# Densities of states near the Fermi level of crystals of three elements

This table covers 10 crystals of three elements. The columns give densities of states near the Fermi level, calculated with LDA (VWN) using FLEUR MaX-R8.1. Before these calculations, the structures had been relaxed with PBE. The mean atomic mass comes directly from the formula, not from the calculations.

| crystal | mean atomic mass (u) | DOS within 0.2 eV of the Fermi level (states/eV per atom) |
|---|---|---|
| ZnNi3C (Pm-3m) | 51 | 0.825 |
| ZrNb2N3 (Immm) | 53 | 0.389 |
| SnSO (P4/nmm) | 56 | 0.528 |
| BaSrSi4 (P-3m1) | 56 | 0.272 |
| BaGa2B2 (I4/mmm) | 60 | 0.459 |
| Al3CuIr (P3m1) | 67 | 0.203 |
| HfCo2Si2 (I4/mmm) | 71 | 0.540 |
| Nb2CuPt (P4/mmm) | 111 | 1.109 |
| SrIn2Pt (Cmcm) | 128 | 0.445 |
| LuGaPb (Imma) | 151 | 0.586 |

Between the mean atomic mass and the density of states near the Fermi level, this table shows no clear connection. For the density of states near the Fermi level, Al3CuIr marks the low end of the table and Nb2CuPt the high end.